Computed volume per atom and band gap for a set of crystals of space group Pnma

The table lists the volume per atom and band gap of 10 crystals of space group Pnma, calculated with r2SCAN+rVV10 in the unnamed code.

| crystal | volume per atom (Å³) | band gap (eV) |
|---|---|---|
| MoO3 | 12.360 | 2.3 |
| SnSO4 | 13.804 | 4.5 |
| RuGe | 14.566 | 0.0 |
| TiPtSi | 14.639 | 0.0 |
| MoAs | 16.125 | 0.0 |
| NiSn | 16.451 | 0.0 |
| BaF2 | 17.526 | 7.7 |
| Sr3SiO | 25.341 | 0.5 |
| CS2 | 25.468 | 3.0 |
| Ga2Se3 | 25.854 | 1.5 |

Sorting by band gap does not bring the values of volume per atom into any recognizable order. The volume per atom ranges from 12.360 Å³ for MoO3 to 25.854 Å³ for Ga2Se3.